## Crystals that contain strontium: computed band gaps

Collected here are the band gaps of 9 crystals that contain strontium, as obtained from r2SCAN calculations in VASP 6.6.1. Prior to the calculations reported here, each structure was relaxed with PBEsol. The mean atomic mass follows from the chemical formula alone and is not a result of the calculations.

```
crystal            mean atomic mass (u)  band gap (eV)
SrMgTi2O6 (P4mm)                     30           2.67
SrCaTi2O6 (Fm-3m)                    32           2.32
Sr2ZrTiO6 (P4mm)                     41           3.02
BaSrVSbO6 (F-43m)                    49           0.00
BaSrMnWO6 (F-43m)                    56           0.38
Sr5Mg (R32)                          77           0.00
SrCu2Sb2 (P4/nmm)                    92           0.00
SrInAs (P3m1)                        92           0.59
Ba3Sr (P6_3/mmc)                    125           0.00
```

Where the mean atomic mass is higher, the band gap is mostly smaller. For SrInAs and BaSrVSbO6 the tendency does not hold. With 92 u, the mean atomic mass of SrInAs is higher than the 49 u of BaSrVSbO6, yet its band gap, 0.59 eV, is larger than 0.00 eV.